Calculations with PBEsol in the unnamed code were carried out for 16 crystals that contain yttrium. The table lists the resulting band gap and formation energy. Unlike the other columns, the mean atomic mass came directly from the composition.

```
crystal            mean atomic mass (u)  band gap (eV)  formation energy (eV/atom)
YScN2 (C2/m)                       40.5           0.00                       -1.90
Y2GaInN4 (R3m)                     52.3           1.02                       -0.85
Y3TiCd5Si6 (P31m)                  69.7           0.00                       -0.28
YAl4 (Imma)                        39.4           0.00                       -0.36
LaYSiGeO7 (P1)                     40.0           4.33                       -2.95
Y3Ga3In2N8 (Cm)                    51.1           1.14                       -0.62
YBi (rock salt)                   148.9           0.00                       -0.97
YAgSn (P6_3mc)                    105.2           0.00                       -0.68
YAlAsN (P3m1)                      51.2           1.62                       -1.13
Y2I2NCl (P-4m2)                    80.2           0.52                       -1.18
LaY2H6F3 (R-3m)                    31.6           1.72                       -1.68
LaYAl2O6 (Imm2)                    37.8           4.11                       -3.39
Y2MnCoPb2 (P-4m2)                 117.7           0.00                       -0.19
Li2YInO4 (I-4m2)                   35.2           2.61                       -2.36
Y2AlGaCo8 (Cmmm)                   62.2           0.00                       -0.24
YPt2Si2 (I4/mmm)                  107.0           0.00                       -1.09
```

- The formation energy ranged from -3.39 eV/atom for LaYAl2O6 to -0.19 eV/atom for Y2MnCoPb2.
- A higher formation energy mostly went together with a smaller band gap.
- Against the tendency, Y3Ga3In2N8 shows a higher formation energy than YScN2 (-0.62 eV/atom vs. -1.90 eV/atom), while its band gap is larger (1.14 eV vs. 0.00 eV).